The table lists formation energies for 11 crystals of space group P2_1/m, calculated with PET-MAD-S 1.6 in UPET. The mean atomic mass follows directly from each formula and is not an output of the calculations.

| crystal | formation energy (eV/atom) | mean atomic mass (u) |
|---|---|---|
| Nb2Se3 | -1.003 | 84.55 |
| Ba2HI2F | -2.421 | 91.41 |
| Hf2GeN4 | -1.184 | 69.38 |
| Ge2SiN4 | -0.558 | 32.77 |
| Si2GeP4 | 0.115 | 36.10 |
| LaAsS3 | -1.403 | 62.00 |
| LaAsSe3 | -1.226 | 90.15 |
| InAu2Sb | -0.088 | 157.63 |
| LaAsTe3 | -0.898 | 119.33 |
| RbGeCl3 | -1.519 | 52.89 |
| BaSrZn2N2F2 | -1.764 | 52.72 |

The highest formation energy belongs to Si2GeP4, at 0.115 eV/atom, and the lowest formation energy to Ba2HI2F, at -2.421 eV/atom. No consistent trend links mean atomic mass and formation energy in these data.

For Ba2HI2F, the mean atomic mass is 91.41 u and the formation energy is -2.421 eV/atom. For LaAsSe3, they are 90.15 u and -1.226 eV/atom. The mean atomic masses nearly agree, while the formation energies do not. In the series LaAsS3 -1.403 eV/atom, LaAsSe3 -1.226 eV/atom, LaAsTe3 -0.898 eV/atom, where one element moves down its group, the formation energy rises at each step.